Here are 17 point defects in crystals that contain aluminium. For each one we give the change in volume per atom and distance to the site's neighbours, calculated with r2SCAN in VASP.

| crystal | crystal structure | defect | change in volume (%) | mean distance to neighbours (Å) |
|---|---|---|---|---|
| AlBO3 | R-3c | Si-doped, cell of 40 atoms | 2.5 | 1.636 |
| AlBN2 | P-4m2 | Si-doped, cell of 32 atoms | -0.6 | 1.742 |
| Ti3Ta3Al2C4 | P3m1 | 16.7% V | -1.2 | 2.036 |
| LaY2AlO6 | R3 | 16.7% N | 1.7 | 2.258 |
| Al3Ga2P5 | Cm | 16.7% Zn | -0.3 | 2.362 |
| AlGa2As3 | P3m1 | Si-doped, cell of 24 atoms | 0.3 | 2.407 |
| Al3AsP2 | P3m1 | Si-doped, cell of 24 atoms | 0.2 | 2.437 |
| Al3GaSb4 | R3m | Si-doped, cell of 32 atoms | -1.6 | 2.465 |
| Al4GaSb4As | Cm | Zn-doped, cell of 30 atoms | -0.4 | 2.582 |
| Al4GaAs5 | Cm | 8.33% Cd | 1.3 | 2.607 |
| Ga3AlAs4 | P3m1 | Bi-doped, cell of 32 atoms | 2.2 | 2.628 |
| Al5Cu | P-3m1 | Mn-doped, cell of 24 atoms | 0.4 | 2.707 |
| Nb4Al2CN | P-3m1 | Bi-doped, cell of 32 atoms | 2.8 | 2.721 |
| TiAl3 | I4/mmm | 12.5% V | -0.9 | 2.774 |
| Ta3Al5 | P4/mmm | 5% Si | -0.3 | 2.801 |
| Al4RuMo | Cmmm | Si-doped, cell of 36 atoms | -0.4 | 2.827 |
| Al5Ag2 | R-3m | 20% Cd | 5.3 | 2.971 |

The largest distance to the site's neighbours belongs to Al5Ag2 with 20% Cd (2.971 Å). The smallest distance to the site's neighbours belongs to Si-doped AlBO3 (1.636 Å). Knowing the distance to the site's neighbours of a crystal in this table does not tell you much about its change in volume per atom. A similar distance to the site's neighbours does not mean a similar change in volume per atom. Bi-doped Nb4Al2CN and TiAl3 with 12.5% V show this: 2.721 Å and 2.774 Å for the distance to the site's neighbours, but 2.8 % and -0.9 % for the change in volume per atom.